## Films that contain niobium: density of states near the Fermi level and work function

For 17 films that contain niobium, density of states near the Fermi level and work function were calculated with r2SCAN, using VASP 6.6.1. The table gives the results. Structures come from an earlier relaxation with PBE.

```
crystal	crystal structure	film	DOS within 0.2 eV of the Fermi level (states/eV per atom)	work function (eV)
Nb3Mo4(100)	C2/m	10.1 Å	0.945	4.1
TaNbP2(11-20)	P-6m2	5.0 Å	0.879	4.4
NbAlCo2(110)	P4/mmm	5.9 Å	0.799	4.4
NbAlRu2(110)	Heusler	4.4 Å	0.736	4.6
HfNb3N4(100)	Imm2	4.5 Å	0.616	4.0
TiNbAlC(11-20)	P-6m2	6.2 Å	0.614	3.4
Ta2NbSi6(001)	C222	19.8 Å	0.545	4.2
NbN(11-20)	WC type	7.4 Å	0.521	4.1
Nb3Te4(0001)	P6_3/m	5.5 Å	0.462	4.5
Ti4NbN5(100)	I4/m	6.8 Å	0.458	2.9
Nb2MoCN2(11-20)	P-6m2	8.9 Å	0.451	4.2
NbSiAs(100)	P4/nmm	8.8 Å	0.446	4.5
TaNbAl6(010)	C2/m	9.6 Å	0.402	4.4
NbMoCN(11-20)	P3m1	4.4 Å	0.390	3.9
Ta2NbC3(010)	Immm	4.5 Å	0.352	3.2
Ta2NbCN2(010)	Amm2	13.8 Å	0.350	4.5
Zr3NbC4(11-20)	R-3m	6.6 Å	0.336	3.2
```

Across these crystals, density of states near the Fermi level does not follow work function in any clear way. Mean density of states near the Fermi level: 0.415 states/eV per atom for the 6 crystals that contain carbon, 0.619 states/eV per atom for the others.